### On the change in volume per atom and distance to the site's neighbours of point defects in crystals that contain tantalum

Calculations with PBE in GPAW 26.7.0 gave the change in volume per atom and distance to the site's neighbours of 8 point defects in crystals that contain tantalum, which are collected in the table below.

| crystal | crystal structure | defect | change in volume (%) | mean distance to neighbours (Å) |
|---|---|---|---|---|
| TiTaNbC3 | P3m1 | Mo-doped, cell of 24 atoms | -0.701 | 2.2184 |
| TaNbC2 | P-6m2 | 11.1% Hf | 0.770 | 2.3378 |
| TaSi5C6 | P3m1 | 16.7% P | 14.574 | 2.4308 |
| TaNbP2 | Cm | 25% Mo | -1.250 | 2.5098 |
| TaAlRu2 | P4/mmm | 25% Ge | -0.070 | 2.6403 |
| Ta3WSi2 | C2 | 25% As | 1.082 | 2.6500 |
| TaWMo2 | Heusler | Mn-doped, cell of 32 atoms | -0.839 | 2.7349 |
| HfTa2AlC2 | P-6m2 | Sn-doped, cell of 36 atoms | 0.949 | 3.0666 |

The change in volume per atom ranged from -1.250 % for TaNbP2 with 25% Mo to 14.574 % for TaSi5C6 with 16.7% P. The values did not reveal any clear connection between the distance to the site's neighbours and the change in volume per atom.